### Minimum optical phonon frequency, lattice parameter a and elastic constant C12 of crystals with the half-Heusler structure that contain germanium

For 6 crystals with the half-Heusler structure that contain germanium, the minimum optical phonon frequency, lattice parameter a and elastic constant C12 were calculated with SevenNet-l3i5 in SevenNet 0.13.0 and are given in the table.

\begin{tabular}{lrrr}
\hline
crystal & min. optical phonon at Γ (cm⁻¹) & a (Å) & C12 (GPa) \\
\hline
SrMgGe & 155.9 & 7.07 & 22.8 \\
RuSiGe & 169.1 & 5.80 & 166.0 \\
HfNiGe & 156.0 & 5.89 & 105.1 \\
BaMgGe & 145.9 & 7.35 & 23.5 \\
ZrPtGe & 169.6 & 6.21 & 132.1 \\
TiNiGe & 234.1 & 5.63 & 132.6 \\
\hline
\end{tabular}

Of all entries, RuSiGe has the highest elastic constant C12, at 166.0 GPa, and SrMgGe the lowest, at 22.8 GPa. Crystals with a higher elastic constant C12 mostly have a smaller lattice parameter a. An exception: RuSiGe, with elastic constant C12 166.0 GPa, has a lattice parameter a of 5.80 Å, while TiNiGe, with elastic constant C12 132.6 GPa, has 5.63 Å. So RuSiGe has the higher elastic constant C12, but its lattice parameter a is larger.